Elastic constant C44, minimum optical phonon frequency and mean nearest-neighbour distance, computed for crystals that contain lanthanum

Values of elastic constant C44, minimum optical phonon frequency and mean nearest-neighbour distance for 6 crystals that contain lanthanum are given below. They were computed with UPET using PET-OMat-S. Mean atomic mass is derived from the formula, not from the calculations.

| crystal | structure | C44 (GPa) | min. optical phonon at Γ (cm⁻¹) | mean atomic mass (u) | mean nearest-neighbour distance (Å) |
|---|---|---|---|---|---|
| LaScO3 | P3m1 | 55 | 126.10 | 46.4 | 2.1948 |
| LaAl3Ni | I4mm | 51 | 99.16 | 55.7 | 2.5613 |
| LaMg2Zn2 | I4/mmm | 32 | 88.93 | 63.7 | 2.8272 |
| BaLaNi2S6 | Fm-3m | 11 | -126.78 | 58.6 | 2.4917 |
| KLaCl4 | R-3m | 11 | 57.30 | 53.3 | 2.9271 |
| LaHf3Bi5 | P-62m | 10 | 12.21 | 191.0 | 2.8923 |

The highest elastic constant C44 in the table is that of LaScO3 (55 GPa), the lowest that of LaHf3Bi5 (10 GPa). In most cases, the higher the elastic constant C44, the higher the minimum optical phonon frequency. BaLaNi2S6 departs from the tendency relative to LaHf3Bi5: elastic constant C44 11 GPa against 10 GPa, minimum optical phonon frequency -126.78 cm⁻¹ against 12.21 cm⁻¹. Its minimum optical phonon frequency is thus lower although its elastic constant C44 is higher. Phonon frequencies below zero in the table are imaginary frequencies written with a minus sign. Their presence means the structure is not stable as given.